## Computed values of mean nearest-neighbour distance, Fermi velocity and bulk modulus for crystals of two elements

In the table I have put together the mean nearest-neighbour distance, Fermi velocity and bulk modulus of 10 crystals of two elements. I calculated every value myself in GPAW at the WC level.

| crystal | structure | mean nearest-neighbour distance (Å) | mean Fermi velocity (×10⁵ m/s) | bulk modulus (GPa) |
|---|---|---|---|---|
| TaC | rock salt | 2.2250 | 9.525 | 343 |
| AlP | NiAs type | 2.5188 | 5.792 | 110 |
| TiMo | Cmmm | 2.6452 | 4.554 | 189 |
| ZnAg | CsCl type | 2.7034 | 14.646 | 114 |
| TiMo | CsCl type | 2.7114 | 4.176 | 185 |
| ZnAu | CsCl type | 2.7195 | 15.243 | 142 |
| InAs | rock salt | 2.8254 | 8.684 | 73 |
| LiPb | CsCl type | 3.0513 | 14.144 | 36 |
| LaZn | CsCl type | 3.1970 | 4.275 | 54 |
| LaTe | rock salt | 3.1975 | 6.498 | 63 |

At the top of the range for bulk modulus is TaC with 343 GPa, and at the bottom is LiPb with 36 GPa. The mean nearest-neighbour distance and the bulk modulus mostly move in opposite directions: when the mean nearest-neighbour distance is larger, the bulk modulus is usually lower. I noticed at least one case that does not fit. With 2.7114 Å, the mean nearest-neighbour distance of TiMo (CsCl type) is larger than the 2.5188 Å of AlP, but the bulk modulus of TiMo (CsCl type) is higher, at 185 GPa against 110 GPa.